## Crystals that contain lutetium: elastic constant C44 and shear modulus

This table contains elastic constant C44 and shear modulus of 9 crystals that contain lutetium. The values come from PBEsol calculations run in VASP.

```
crystal,C44 (GPa),shear modulus (GPa)
LuZnInNi (F-43m),59.59,40.6
KLuTe2 (R-3m),20.84,19.4
Li2LuInO4 (I-4m2),73.31,51.0
LuScO3 (R3m),68.63,63.7
LuOF (R-3m),86.63,69.3
LuAgS2 (R-3m),5.28,17.2
LuScAl2O6 (Fm-3m),139.33,144.7
LuTlSe2 (R-3m),32.18,27.7
Lu2O3 (P-4m2),26.70,48.8
```

The highest shear modulus in the table belongs to LuScAl2O6 (144.7 GPa), the lowest to LuAgS2 (17.2 GPa). Crystals with a higher elastic constant C44 tend to have a higher shear modulus as well. LuZnInNi and Lu2O3 do not follow this tendency. LuZnInNi has the higher elastic constant C44 (59.59 GPa against 26.70 GPa), but its shear modulus is lower (40.6 GPa against 48.8 GPa). Averaged over the 5 entries that contain oxygen, the shear modulus is 75.5 GPa, compared with 26.2 GPa for the rest.